Calculations with HSE06@PBE in GPAW 26.7.0 gave the ionisation energy, electron affinity and band gap for 9 films that contain oxygen, which are tabulated below. Prior to these calculations, the structures were relaxed with PBEsol.

| crystal | crystal structure | film | ionisation energy (eV) | electron affinity (eV) | band gap (eV) |
|---|---|---|---|---|---|
| ZrSiO4(001) | I4_1/a | 13.1 Å | 8.7 | 2.4 | 6.3 |
| YAlO3(11-20) | – | 8 Å, O at the surface | 7.7 | 2.1 | 5.7 |
| HfGeO4(001) | I4_1/a | 5.2 Å | 8.7 | 3.4 | 5.3 |
| TaAlO4(010) | C2/c | 10.0 Å | 8.2 | 3.1 | 5.1 |
| HfSiO4(100) | Pmn2_1 | 8.9 Å | 7.0 | 2.1 | 4.9 |
| Mg2ZnO3(010) | Immm | 8.5 Å | 6.4 | 2.2 | 4.2 |
| Al2GaInO6(10-10) | P-3m1 | 5.5 Å | 7.6 | 4.2 | 3.3 |
| NbNO(100) | I4_1md | 7.8 Å | 7.2 | 4.3 | 2.9 |
| In2O3(0001) | R-3c | 14.5 Å | 7.5 | 4.9 | 2.7 |

Crystals with a larger electron affinity mostly showed a smaller band gap. The tendency did not hold for HfGeO4(001) compared with Mg2ZnO3(010): with a larger electron affinity (3.4 eV against 2.2 eV), HfGeO4(001) had a larger band gap, 5.3 eV against 4.2 eV.